**Calculated volume per atom, density and formation energy for crystals of space group P6_3/mmc**

All values in the table come from PBE calculations in CP2K 2026.2, and they cover the volume per atom, density and formation energy of 11 crystals of space group P6_3/mmc.

```
crystal  volume per atom (Å³)  density (g/cm³)  formation energy (eV/atom)
Ba3BiP                 43.462            4.982                       -0.91
LaAl3                  22.453            4.065                       -0.45
LaCuSi                 21.817            5.849                       -0.59
TaInS2                 21.563            6.929                       -0.93
Zr3Pt                  20.642            9.427                       -0.42
RuGe                   19.130            7.539                        0.30
LiTaS2                 18.827            5.557                       -1.10
Ti3Ga                  16.444            5.386                       -0.33
Ni3Pd                  12.272            9.557                        0.05
AlAuO2                 11.498            9.241                       -1.87
OsB2                    9.075           12.922                       -0.20
```

The highest density belongs to OsB2 (12.922 g/cm³), while LaAl3 has the lowest (4.065 g/cm³). There is a tendency for a larger volume per atom to come with a lower density. Compare TaInS2 with Ti3Ga. The volume per atom of TaInS2 is larger (21.563 Å³ against 16.444 Å³), and still its density of 6.929 g/cm³ is higher than that of Ti3Ga, which is 5.386 g/cm³. It may look odd that TaInS2 is denser than Ti3Ga when its volume per atom is larger. Its atoms are simply heavier, with a mean mass of 89.97 u against 53.33 u, and density is that mass divided by the volume per atom.